We calculated the lattice parameter a and density of 15 crystals of space group Fd-3m that contain oxygen with SevenNet-l3i5, using SevenNet. The values are collected below. Only the mean atomic mass is not a calculated value. It is derived from the formula.

```
crystal   a (Å)  mean atomic mass (u)  density (g/cm³)
SiO2       7.46                 20.03             1.92
Sc2Ti2O7   9.88                 27.06             4.10
Sc2Si2O7   9.37                 23.46             4.16
Sc2Zr2O7  10.31                 34.94             4.66
Y2Mn2O7   10.06                 36.33             5.22
Y2Zr2O7   10.61                 42.93             5.26
La2Zr2O7  10.89                 52.02             5.88
Co3O4      8.15                 34.40             5.91
La2Mn2O7  10.39                 45.43             5.91
CuReO4     8.75                 52.29             6.21
Sn2Bi2O7  10.74                 69.76             8.22
Ru2Bi2O7  10.40                 66.55             8.65
Rh2Bi2O7  10.40                 66.89             8.69
Nd2Ir2O7  10.47                 71.36             9.08
Os2Bi2O7  10.45                 82.76            10.59
```

- Sorting by mean atomic mass roughly sorts by lattice parameter a too: a higher mean atomic mass mostly goes with a larger lattice parameter a.
- Compare CuReO4 and Sc2Zr2O7: the mean atomic mass of CuReO4 is higher (52.29 u against 34.94 u), while its lattice parameter a of 8.75 Å is smaller than the 10.31 Å of Sc2Zr2O7.
- The lattice parameter a increases step by step down the group: Sc2Zr2O7 10.31 Å, Y2Zr2O7 10.61 Å, La2Zr2O7 10.89 Å.